Films with (11-20) faces: surface energy, ionisation energy and band gap

All values in the table below are results of calculations with r2SCAN in VASP 6.6.1. They give the surface energy, ionisation energy and band gap of 8 films with (11-20) faces.

```
crystal           crystal structure    film  surface energy (J/m²)  ionisation energy (eV)  band gap (eV)
NaLuS2(11-20)                  R-3m   5.8 Å                  1.078                   4.786          2.179
NaBiO3(11-20)                   R-3  11.2 Å                  1.034                   7.224          1.306
GaInF6(11-20)                   R-3  12.9 Å                  0.878                  10.120          4.030
Al2GaAs3(11-20)                P3m1   8.0 Å                  0.804                   5.515          1.446
Ga4CdSb4S(11-20)                R3m   6.4 Å                  0.542                   5.006          0.573
CdPb4Te4S(11-20)                R3m   6.6 Å                  0.393                   4.665          0.485
KInS2(11-20)                   R-3m   7.9 Å                  0.255                   5.457          2.963
Hg2TeS(11-20)                   R3m   4.4 Å                  0.098                   5.473          1.534
```

No systematic dependence of the ionisation energy on the surface energy can be discerned among the crystals listed. The surface energy ranges from 0.098 J/m² for Hg2TeS(11-20) to 1.078 J/m² for NaLuS2(11-20).